This table gathers mean nearest-neighbour distance and density for 13 crystals of space group R3m. All of them came from SevenNet-0 calculations run in SevenNet.

| crystal | mean nearest-neighbour distance (Å) | density (g/cm³) |
|---|---|---|
| Ga3PO7 | 1.731 | 4.63 |
| K2HN | 1.825 | 1.88 |
| ZnCdO2 | 2.052 | 5.96 |
| BaTiO3 | 2.061 | 5.72 |
| MgSnN2 | 2.070 | 4.90 |
| Ga2Cd3O6 | 2.097 | 6.25 |
| YSc3AlN5 | 2.233 | 4.62 |
| Mg2Ag2CO | 2.257 | 5.13 |
| Si4Ge | 2.373 | 2.93 |
| Co3Ni3Ru | 2.463 | 9.44 |
| GaInAs2 | 2.543 | 5.19 |
| NaVS2 | 2.557 | 3.12 |
| CdPbSeS | 2.869 | 7.10 |

There was no obvious pattern connecting the mean nearest-neighbour distance to the density in this set. The largest mean nearest-neighbour distance belonged to CdPbSeS (2.869 Å), the smallest to Ga3PO7 (1.731 Å).